Crystals of space group Pmm2 that contain oxygen and their calculated density and volume per atom

The table below lists the density and volume per atom of 12 crystals of space group Pmm2 that contain oxygen, calculated with SevenNet-0 in SevenNet 0.13.0. The values of the mean atomic mass derive from the formula of each crystal, not from the calculations.

\begin{tabular}{lrrr}
\hline
crystal & mean atomic mass (u) & density (g/cm³) & volume per atom (Å³) \\
\hline
KTlSeO & 85 & 4.960 & 28.33 \\
NbPb2BiO6 & 81 & 7.628 & 17.68 \\
HfNbPb2O6 & 78 & 9.088 & 14.28 \\
ZrSnPb2O6 & 72 & 8.110 & 14.75 \\
ZrNbPb2O6 & 69 & 7.905 & 14.59 \\
Sr2TaBiO6 & 66 & 6.288 & 17.46 \\
TiNbPb2O6 & 65 & 8.059 & 13.42 \\
Ba2ScTaO6 & 60 & 6.837 & 14.49 \\
BaSrZr2O6 & 50 & 5.523 & 15.13 \\
Zr3HfO8 & 48 & 6.907 & 11.62 \\
BaSrTi2O6 & 42 & 5.348 & 12.94 \\
TiV3O8 & 27 & 4.343 & 10.47 \\
\hline
\end{tabular}

The data suggest that the volume per atom is generally larger in crystals whose mean atomic mass is higher. Not all crystals follow this pattern. The mean atomic mass is higher for HfNbPb2O6 (78 u) than for BaSrZr2O6 (50 u), whereas the volume per atom of HfNbPb2O6 (14.28 Å³) is smaller than that of BaSrZr2O6 (15.13 Å³). Another departure concerns ZrSnPb2O6, whose mean atomic mass of 72 u exceeds the 66 u of Sr2TaBiO6, while its volume per atom of 14.75 Å³ is smaller than the 17.46 Å³ obtained for Sr2TaBiO6.

The present calculations give no indication of whether every crystal considered can be synthesised. Some exist only as hypothetical structures.